Table of electron affinity, ionisation energy and band gap for sheets that contain selenium

All values in the following table come from HSEsol calculations in VASP 6.6.1 and give the electron affinity, ionisation energy and band gap of 16 sheets that contain selenium. Structure relaxation was done separately with PBE+D3(BJ) before the calculations shown here.

```
crystal                            form  electron affinity (eV)  ionisation energy (eV)  band gap (eV)
ZrSe2                          3 layers                    5.18                    6.01           0.82
ZrHfSe4                    single layer                    5.04                    6.04           1.00
SnSe2                          5 layers                    5.30                    6.40           1.10
HfSe2     turned 180°, Se over a hollow                    5.52                    6.68           1.16
Sb2TeSe2                   single layer                    4.62                    5.83           1.21
WSeS                           4 layers                    4.31                    5.63           1.32
Sb2Se3                     single layer                    4.30                    5.64           1.34
As2Se3                         2 layers                    3.87                    5.64           1.78
Ga4TeSe3                       2 layers                    4.01                    5.91           1.90
InSe            turned 180°, Se over Se                    4.36                    6.27           1.91
In2SeS                         2 layers                    4.34                    6.34           2.00
WMoSe4                     single layer                    3.60                    5.67           2.07
MoSe2                      single layer                    3.67                    5.81           2.14
WSe2                       single layer                    3.37                    5.58           2.21
GaSe                           2 layers                    3.71                    5.96           2.25
Al2SeS             parallel, Se over Al                    3.99                    6.38           2.39
```

Of all the crystals in the table, HfSe2 has the highest ionisation energy at 6.68 eV, while WSe2 has the lowest at 5.58 eV. The ionisation energy and the electron affinity broadly move together here, with a higher ionisation energy typically paired with a larger electron affinity. The tendency does not hold for Al2SeS and Sb2TeSe2. Although the ionisation energy of Al2SeS is higher (6.38 eV against 5.83 eV), its electron affinity is smaller than that of Sb2TeSe2 (3.99 eV against 4.62 eV). Although the ionisation energy of Sb2TeSe2 (5.83 eV) is almost equal to that of MoSe2 (5.81 eV), the two crystals differ markedly in electron affinity: 4.62 eV against 3.67 eV.